# Computed mean nearest-neighbour distance and surface energy for films that contain aluminium

The table lists mean nearest-neighbour distance and surface energy for 18 films that contain aluminium, all calculated with PET-MAD-S 1.6 in UPET.

```
crystal	crystal structure	film	mean nearest-neighbour distance (Å)	surface energy (J/m²)
HfNbAl6(010)	C2/m	3.9 Å	2.66	1.940
Al2GaInN4(11-20)	P3m1	4.8 Å	1.87	1.878
Al6CuPt2(10-10)	P-3m1	10.8 Å	2.46	1.679
Al4CuRh(100)	I422	12.0 Å	2.49	1.667
Al2NiCu(110)	P4/mmm	6.2 Å	2.47	1.388
LaAl3Cu(100)	I4mm	6.4 Å	2.59	1.305
Y2AlGe2Sn(100)	C2/m	5.2 Å	2.92	1.304
Al3Cu2(010)	C2/m	17.5 Å	2.53	1.295
ScAlN2(110)	P4/mmm	4.3 Å	2.04	1.268
Al3Ga2As5(11-20)	R3m	6.1 Å	2.44	0.825
LiAl(110)	Fd-3m	6.7 Å	2.70	0.809
Al3SbAs2(11-20)	P3m1	6.3 Å	2.47	0.748
GaAlP2(11-20)	P3m1	3.8 Å	2.29	0.722
Al2SbP(11-20)	P3m1	6.1 Å	2.41	0.624
GaAlSb2(11-20)	R3m	4.3 Å	2.61	0.523
AlAs(001)	rock salt	10.5 Å	2.56	0.451
Al2In3Sb3As2(11-20)	R3m	4.4 Å	2.59	0.443
AlSb(010)	Cm	8.0 Å	2.66	0.113
```

At the top of the range, HfNbAl6(010) reaches a surface energy of 1.940 J/m². At the bottom stands AlSb(010) with 0.113 J/m². Here, knowing the mean nearest-neighbour distance of a crystal says little about its surface energy. A mean surface energy of 0.490 J/m² belongs to the 5 crystals that contain antimony. For the remaining crystals it is 1.272 J/m². Al4CuRh(100) and Al3SbAs2(11-20) have nearly the same mean nearest-neighbour distance, 2.49 Å and 2.47 Å, yet clearly different values of surface energy: 1.667 J/m² and 0.748 J/m².